For each of 7 crystals that contain hafnium, elastic constant C44, shear modulus, formation energy and elastic constant C33 are given. These were obtained with PBEsol, run in the unnamed code.

| crystal | structure | C44 (GPa) | shear modulus (GPa) | formation energy (eV/atom) | C33 (GPa) |
|---|---|---|---|---|---|
| HfNb3N4 | P-6m2 | 179.1 | 199.20 | -1.44 | 653 |
| ZrHfTi2N4 | P4mm | 137.4 | 170.87 | -1.87 | 570 |
| ZrHf3N4 | P4/mmm | 122.5 | 165.92 | -1.89 | 608 |
| Ba3HfTi2O9 | P-3m1 | 110.8 | 111.11 | -3.29 | 322 |
| ZrHfGe2O8 | I-4m2 | 88.1 | 87.00 | -2.63 | 447 |
| HfTiPb2O6 | P4/mmm | 82.5 | 93.55 | -2.44 | 328 |
| HfMnN2 | P3m1 | 70.0 | 93.70 | -1.02 | 449 |

A higher elastic constant C33 mostly goes with a higher formation energy here. The trend is not followed by ZrHf3N4 and HfMnN2. The elastic constant C33 of ZrHf3N4 is higher (608 GPa, against 449 GPa for HfMnN2), while the formation energy of ZrHf3N4, at -1.89 eV/atom, is lower than the -1.02 eV/atom of HfMnN2. The formation energy ranges from -3.29 eV/atom for Ba3HfTi2O9 to -1.02 eV/atom for HfMnN2. The 3 crystals that contain oxygen have a mean formation energy of -2.79 eV/atom, the others a mean of -1.55 eV/atom.